This covers 9 crystals of space group R3 that contain sulfur. The mean nearest-neighbour distance and minimum direct gap in the table were all obtained from PBEsol calculations in GPAW.

| crystal | mean nearest-neighbour distance (Å) | minimum direct gap (eV) |
|---|---|---|
| Al2S3 | 2.218 | 2.0 |
| Al3GaS6 | 2.377 | 2.1 |
| MgTiAs2S6 | 2.380 | 1.1 |
| NaLiTa2S6 | 2.398 | 0.8 |
| MgTiIn2S6 | 2.456 | 1.1 |
| MgTiSb2S6 | 2.476 | 0.8 |
| TiCdSb2S6 | 2.480 | 0.9 |
| GaIn3S6 | 2.495 | 0.6 |
| MgTiBi2S6 | 2.502 | 0.9 |

The minimum direct gap ranges from 0.6 eV for GaIn3S6 up to 2.1 eV for Al3GaS6. There is a general tendency for the minimum direct gap to be smaller where the mean nearest-neighbour distance is larger, with some exceptions. One exception is TiCdSb2S6 compared with NaLiTa2S6: the mean nearest-neighbour distance of TiCdSb2S6 is larger (2.480 Å against 2.398 Å), but its minimum direct gap is larger, at 0.9 eV against 0.8 eV. Going down the group in MgTiAs2S6 1.1 eV, MgTiSb2S6 0.8 eV, MgTiBi2S6 0.9 eV, the minimum direct gap doesn't follow one direction all the way.

Bear in mind that some of these crystals exist only on paper, and calculations like these don't show which ones can be made.